Below are the calculated maximum gap near the Fermi level and substitution energy of 15 point defects in crystals that contain yttrium. The calculations used r2SCAN as implemented in GPAW.

| crystal | crystal structure | defect | max. gap near the Fermi level (eV) | substitution energy (eV) |
|---|---|---|---|---|
| Y4Te4SeS | Imm2 | Bi-doped, cell of 30 atoms | 0.32 | 2.3 |
| YNbNi2Sn2 | R3m | Ca-doped, cell of 24 atoms | 0.38 | 1.2 |
| Y3C2I | P-3m1 | P-doped, cell of 24 atoms | 0.47 | −2.1 |
| YScAlN3 | Cm | Zr-doped, cell of 24 atoms | 0.71 | 0.5 |
| YScInN3 | Cm | C-doped, cell of 24 atoms | 0.88 | 3.7 |
| Y2PF3 | Cmmm | Si-doped, cell of 24 atoms | 0.99 | 2.6 |
| YScAlInN4 | Cm | O-doped, cell of 32 atoms | 1.82 | −2.2 |
| YNbO4 | P2/c | Mo-doped, cell of 24 atoms | 2.23 | 3.4 |
| NaYS2 | R-3m | Cd-doped, cell of 28 atoms | 2.64 | 2.9 |
| Y2TaNbO8 | C2 | Zr-doped, cell of 24 atoms | 3.29 | 2.0 |
| LuYTa2O8 | C2 | Nb-doped, cell of 24 atoms | 4.18 | 0.4 |
| LaYTa2O8 | C2 | Nb-doped, cell of 24 atoms | 4.24 | 0.4 |
| YClO | P4/nmm | F-doped, cell of 24 atoms | 5.09 | 2.2 |
| YScF6 | Fm-3m | Zr-doped, cell of 32 atoms | 6.96 | 3.4 |
| Rb2NaYF6 | Fm-3m | Sc-doped, cell of 40 atoms | 7.64 | 0.1 |

Knowing the maximum gap near the Fermi level of a crystal in this set says little about its substitution energy. The energies listed are those of neutral defects, where atoms are exchanged with the pure elements.